The following table gives calculated values of maximum gap near the Fermi level, distance to the site's neighbours and change in volume per atom for 8 nitrogen-doped crystals. All calculations used PBEsol and were run in Quantum ESPRESSO 7.5.

| crystal | crystal structure | defect | max. gap near the Fermi level (eV) | mean distance to neighbours (Å) | change in volume (%) |
|---|---|---|---|---|---|
| MgCO3 | R-3c | N-doped, cell of 30 atoms | 3.26 | 1.31 | 0.9 |
| SrTiO3 | cubic perovskite | N-doped, cell of 40 atoms | 1.24 | 1.95 | 0.5 |
| ScInSi2O7 | C2 | N-doped, cell of 33 atoms | 2.09 | 1.68 | 0.6 |
| Li3NbO4 | I-43m | N-doped, cell of 32 atoms | 2.78 | 2.28 | 0.7 |
| Y3ScO6 | P3m1 | N-doped, cell of 30 atoms | 2.80 | 2.24 | 0.6 |
| Ag4SO | P-43m | N-doped, cell of 24 atoms | 0.77 | 1.99 | −0.7 |
| KLaTi2O6 | Pmm2 | N-doped, cell of 40 atoms | 0.94 | 2.01 | 0.6 |
| LiCrO2 | R-3m | N-doped, cell of 28 atoms | 0.35 | 2.06 | −0.1 |

The maximum gap near the Fermi level and the change in volume per atom tend to rise together: where the maximum gap near the Fermi level is larger, the change in volume per atom is usually larger too. Compare N-doped SrTiO3 and N-doped KLaTi2O6: the maximum gap near the Fermi level is 1.24 eV for N-doped SrTiO3 and 0.94 eV for N-doped KLaTi2O6, so N-doped SrTiO3 has the larger maximum gap near the Fermi level. Its change in volume per atom, however, is smaller: 0.5 % against 0.6 %. The largest change in volume per atom in the table belongs to N-doped MgCO3, with 0.9 %. The smallest belongs to N-doped Ag4SO, with −0.7 %.